This table reports calculated density and volume per atom for 11 crystals of space group P2/m. The calculations used revPBE in SIESTA 5.4.2. The column for mean atomic mass is derived from the formula and does not depend on the calculations.

<table>
<tr><th>crystal</th><th>mean atomic mass (u)</th><th>density (g/cm³)</th><th>volume per atom (Å³)</th></tr>
<tr><td>GeSnSb4Te8</td><td>121.37</td><td>6.26</td><td>32.2</td></tr>
<tr><td>NbWMo2</td><td>117.16</td><td>11.73</td><td>16.6</td></tr>
<tr><td>NbVMo2</td><td>83.94</td><td>8.72</td><td>16.0</td></tr>
<tr><td>Ni3Cu5</td><td>61.73</td><td>8.73</td><td>11.7</td></tr>
<tr><td>Nb6P5C</td><td>60.36</td><td>6.35</td><td>15.8</td></tr>
<tr><td>Nb6CN5</td><td>53.29</td><td>8.00</td><td>11.1</td></tr>
<tr><td>ScInCu2O4</td><td>43.86</td><td>5.16</td><td>14.1</td></tr>
<tr><td>YSc7N8</td><td>32.23</td><td>4.42</td><td>12.1</td></tr>
<tr><td>Ti3NbO8</td><td>30.37</td><td>4.51</td><td>11.2</td></tr>
<tr><td>Si3SnO8</td><td>27.58</td><td>4.91</td><td>9.3</td></tr>
<tr><td>Si3GeO8</td><td>23.74</td><td>4.56</td><td>8.7</td></tr>
</table>

A higher mean atomic mass generally goes with a larger volume per atom in this set. Comparing Ni3Cu5 with ScInCu2O4 gives a counterexample. The mean atomic mass of Ni3Cu5 (61.73 u) exceeds that of ScInCu2O4 (43.86 u), while the volume per atom of Ni3Cu5 (11.7 Å³) is smaller than that of ScInCu2O4 (14.1 Å³).